## Crystals that contain gallium: mean nearest-neighbour distance and maximum zone-centre phonon frequency without LO shift

Below are PET-MAD-S 1.6 results for 9 crystals that contain gallium. The calculations were run in UPET and give the mean nearest-neighbour distance and maximum zone-centre phonon frequency without LO shift of each crystal.

```json
[
  {"crystal": "BaGa2H2", "structure": "P-3m1", "mean nearest-neighbour distance (Å)": 1.87, "max. phonon at Γ, no LO shift (cm⁻¹)": 1471},
  {"crystal": "Al3GaInN5", "structure": "R3m", "mean nearest-neighbour distance (Å)": 1.92, "max. phonon at Γ, no LO shift (cm⁻¹)": 830},
  {"crystal": "Al4Ga4SbN7", "structure": "Pm", "mean nearest-neighbour distance (Å)": 1.95, "max. phonon at Γ, no LO shift (cm⁻¹)": 780},
  {"crystal": "HfGaN2F", "structure": "P-6m2", "mean nearest-neighbour distance (Å)": 1.96, "max. phonon at Γ, no LO shift (cm⁻¹)": 859},
  {"crystal": "Ga6SbN5", "structure": "Cm", "mean nearest-neighbour distance (Å)": 1.97, "max. phonon at Γ, no LO shift (cm⁻¹)": 684},
  {"crystal": "GaInN2", "structure": "Pmc2_1", "mean nearest-neighbour distance (Å)": 2.00, "max. phonon at Γ, no LO shift (cm⁻¹)": 659},
  {"crystal": "Ga5BP6", "structure": "Cm", "mean nearest-neighbour distance (Å)": 2.19, "max. phonon at Γ, no LO shift (cm⁻¹)": 592},
  {"crystal": "GaCu2", "structure": "I4/mmm", "mean nearest-neighbour distance (Å)": 2.54, "max. phonon at Γ, no LO shift (cm⁻¹)": 204},
  {"crystal": "Mg4GaBi", "structure": "R-3m", "mean nearest-neighbour distance (Å)": 2.77, "max. phonon at Γ, no LO shift (cm⁻¹)": 254}
]
```

Mean nearest-neighbour distance and maximum zone-centre phonon frequency without LO shift tend to move in opposite directions. Where the mean nearest-neighbour distance is larger, the maximum zone-centre phonon frequency without LO shift is usually lower. The trend does not hold for HfGaN2F and Al3GaInN5. HfGaN2F has a larger mean nearest-neighbour distance than Al3GaInN5 (1.96 Å and 1.92 Å). Its maximum zone-centre phonon frequency without LO shift of 859 cm⁻¹ is still higher than the 830 cm⁻¹ of Al3GaInN5.